Films with (100) faces: surface energy and mean nearest-neighbour distance

For 7 films with (100) faces, I calculated surface energy and mean nearest-neighbour distance with PET-OMat-S in UPET 0.3.1, and the table collects them.

```
crystal       crystal structure    film  surface energy (J/m²)  mean nearest-neighbour distance (Å)
CoIr2(100)                 Immm   5.3 Å                   2.67                               2.5073
HfNbNO3(100)               P2_1  14.9 Å                   1.18                               2.0075
MgGeN2(100)              Pna2_1  13.7 Å                   1.60                               1.8906
NaLiC2(100)                Imm2   6.1 Å                   0.36                               1.8115
TiVO4(100)                 Cmmm   6.5 Å                   0.24                               1.8553
CoPdGe2(100)             Pmn2_1  10.2 Å                   1.25                               2.3814
Mn2Al5(100)              P4/mbm  13.2 Å                   1.59                               2.5903
```

Of all entries, CoIr2(100) shows the highest surface energy, 2.67 J/m², and TiVO4(100) the lowest, 0.24 J/m². There is a tendency for surface energy and mean nearest-neighbour distance to rise together: where the surface energy is higher, the mean nearest-neighbour distance is usually larger too.

Against the tendency, MgGeN2(100) and CoPdGe2(100) stand the other way round in mean nearest-neighbour distance: MgGeN2(100) has the higher surface energy (1.60 J/m² vs. 1.25 J/m²), but a mean nearest-neighbour distance of 1.8906 Å, which is smaller than 2.3814 Å. Between MgGeN2(100) and Mn2Al5(100) there is little difference in surface energy (1.60 J/m² vs. 1.59 J/m²), but a clear one in mean nearest-neighbour distance (1.8906 Å vs. 2.5903 Å).